**Computed longitudinal speed of sound and maximum zone-centre phonon frequency without LO shift for crystals of space group F-43m**

This table contains longitudinal speed of sound and maximum zone-centre phonon frequency without LO shift of 16 crystals of space group F-43m, computed at the MACE-MPA-0 level with MACE.

```
crystal	longitudinal speed of sound (km/s)	max. phonon at Γ, no LO shift (cm⁻¹)
TiCo4Mo	5.47	311.67
NbFeCoSi	6.91	302.60
MnCoIrSi	5.36	290.73
TiAlIr4	4.63	284.97
Hf5GeN8	5.75	780.28
InMo4S8	5.50	413.18
Ta4FeTe4Se4	3.60	225.17
In5CuO8	5.05	545.34
LaNbAlPbO6	5.99	732.80
NbCo4Mo	5.65	292.36
YZnAlPd	3.97	209.46
MgSc4CdO8	7.21	605.99
MgZnAl4Te8	3.76	295.27
SnSiO4	7.28	1032.21
BaSrTiNbO6	7.00	666.70
Au4PbBi	2.58	151.28
```

In general, the longitudinal speed of sound is higher where the maximum zone-centre phonon frequency without LO shift is higher. One exception is given by In5CuO8 and NbCo4Mo, with values of maximum zone-centre phonon frequency without LO shift of 545.34 cm⁻¹ and 292.36 cm⁻¹ and values of longitudinal speed of sound of 5.05 km/s and 5.65 km/s. Here the crystal with the higher maximum zone-centre phonon frequency without LO shift, In5CuO8, has the lower longitudinal speed of sound.

Among the listed crystals, 5 contain oxygen. Their mean longitudinal speed of sound is 6.51 km/s, compared with 4.83 km/s for the rest. Of the listed crystals, SnSiO4 has the highest longitudinal speed of sound, at 7.28 km/s, and Au4PbBi the lowest, at 2.58 km/s.